The table below lists the density and elastic constant C33 of 8 crystals of space group R-3m that contain nitrogen, all calculated with PET-MAD-S 1.6 in UPET.

\begin{tabular}{lrr}
\hline
crystal & density (g/cm³) & C33 (GPa) \\
\hline
HgCN2 & 7.1 & 198.6 \\
Ta2Nb3N5 & 11.0 & 304.8 \\
ZrNb4C2N3 & 7.7 & 386.3 \\
AlRuN2 & 7.2 & 509.5 \\
TiNb4C2N3 & 7.4 & 376.2 \\
HfNb4C2N3 & 9.1 & 379.1 \\
Nb3N2 & 8.1 & 329.6 \\
Y2In5N7 & 7.7 & 329.1 \\
\hline
\end{tabular}

The density ranges from 7.1 g/cm³ for HgCN2 up to 11.0 g/cm³ for Ta2Nb3N5. Density and elastic constant C33 don't seem to be connected in any obvious way here.